Volume per atom and density of crystals of space group F-43m: calculated values

Below, 9 crystals of space group F-43m are listed together with their volume per atom and density, which were obtained from PBE calculations in CP2K. It should be kept in mind that the mean atomic mass is given by the formula alone.

| crystal | volume per atom (Å³) | density (g/cm³) | mean atomic mass (u) |
|---|---|---|---|
| InBSF4 | 13.6 | 4.067 | 33.38 |
| InBSeF4 | 14.7 | 4.542 | 40.08 |
| InBTeF4 | 16.6 | 4.704 | 47.03 |
| SrHfTiSnO6 | 13.2 | 6.666 | 52.87 |
| BaNaSnBiO6 | 15.3 | 6.351 | 58.40 |
| HfSnO4 | 29.7 | 3.363 | 60.20 |
| Li2AuBi | 19.8 | 8.822 | 104.96 |
| HfTeS | 28.3 | 6.624 | 112.72 |
| YMgAuPb | 23.8 | 9.023 | 129.35 |

Crystals with a higher mean atomic mass tend to have a larger volume per atom as well. This tendency is not followed by SrHfTiSnO6 and InBSeF4. Although SrHfTiSnO6 has the higher mean atomic mass (52.87 u, compared with 40.08 u for InBSeF4), its volume per atom of 13.2 Å³ is smaller than the 14.7 Å³ of InBSeF4. A further exception is found for YMgAuPb and HfSnO4: the mean atomic mass of YMgAuPb is higher (129.35 u against 60.20 u), yet its volume per atom is smaller (23.8 Å³ against 29.7 Å³). A steady rise of the volume per atom is found down the group in the series InBSF4 13.6 Å³, InBSeF4 14.7 Å³, InBTeF4 16.6 Å³.